Computed distance to the site's neighbours and change in volume per atom for a set of lead-doped crystals

We report the distance to the site's neighbours and change in volume per atom of 8 lead-doped crystals. Every value results from a calculation with MACE-MPA-0 in MACE.

| crystal | crystal structure | defect | mean distance to neighbours (Å) | change in volume (%) |
|---|---|---|---|---|
| AlAs | zinc blende | Pb-doped, cell of 54 atoms | 2.7102 | 1.0 |
| AlGaB4N6 | P3m1 | Pb-doped, cell of 48 atoms | 2.0694 | 3.3 |
| Al5GaAs2P4 | P3m1 | Pb-doped, cell of 48 atoms | 2.6442 | 1.2 |
| InAgSe2 | R-3m | Pb-doped, cell of 28 atoms | 3.0087 | 1.3 |
| Li4NCl | C2/m | Pb-doped, −1.5% biaxial strain in the (10-10) plane, cell of 24 atoms | 2.7466 | 33.9 |
| In3BiO6 | R3 | Pb-doped, cell of 30 atoms | 2.5217 | 3.1 |
| WMoSi3Ge | P4mm | Pb-doped, cell of 24 atoms | 2.8178 | 5.0 |
| Ni3Sn | P6_3/mmc | Pb-doped, cell of 24 atoms | 2.6965 | 1.2 |

Of all entries, Pb-doped InAgSe2 shows the largest distance to the site's neighbours, at 3.0087 Å, while Pb-doped AlGaB4N6 shows the smallest distance to the site's neighbours, at 2.0694 Å. The entries do not reveal a consistent dependence of the distance to the site's neighbours on the change in volume per atom.